Calculated maximum zone-centre phonon frequency without LO shift and volume per atom for crystals of two elements

The table lists the maximum zone-centre phonon frequency without LO shift and volume per atom of 15 crystals of two elements. All values were calculated with EAM in LAMMPS.

\begin{tabular}{lrrr}
\hline
crystal & structure & max. phonon at Γ, no LO shift (cm⁻¹) & volume per atom (Å³) \\
\hline
Fe3Ni5 & Pm & 309.5 & 11.162 \\
TaW4 & Fmmm & 225.0 & 16.203 \\
Co3Pd2 & R-3m & 276.0 & 12.859 \\
FeNi2 & Pmmm & 456.8 & 10.452 \\
Ta8Co & I4/mmm & 165.3 & 17.288 \\
CuAg2 & I4/mcm & 284.8 & 15.976 \\
FeAg3 & Fm-3m & 177.7 & 15.996 \\
PtW2 & fluorite & 167.7 & 19.139 \\
TaW & Cmmm & 198.5 & 16.765 \\
TiTa6 & R-3 & 224.5 & 17.978 \\
Ni2Pd & CdI2 type & 258.9 & 12.480 \\
Ta6Co7 & R-3m & 366.8 & 13.979 \\
W2Mo3 & I4/mmm & 227.6 & 15.839 \\
Ta7W & Im-3m & 175.5 & 17.666 \\
CoAg2 & I4/mmm & 212.3 & 15.182 \\
\hline
\end{tabular}

A tendency is seen between volume per atom and maximum zone-centre phonon frequency without LO shift. Where the volume per atom is larger, the maximum zone-centre phonon frequency without LO shift is mostly lower. Against this tendency, the maximum zone-centre phonon frequency without LO shift of TiTa6 (224.5 cm⁻¹) is higher than that of FeAg3 (177.7 cm⁻¹), although TiTa6 has a larger volume per atom (17.978 Å³ against 15.996 Å³). A further exception is given by TaW4 and CoAg2. The volume per atom of TaW4 is larger, 16.203 Å³ compared with 15.182 Å³. Its maximum zone-centre phonon frequency without LO shift, however, is higher: 225.0 cm⁻¹ for TaW4, 212.3 cm⁻¹ for CoAg2.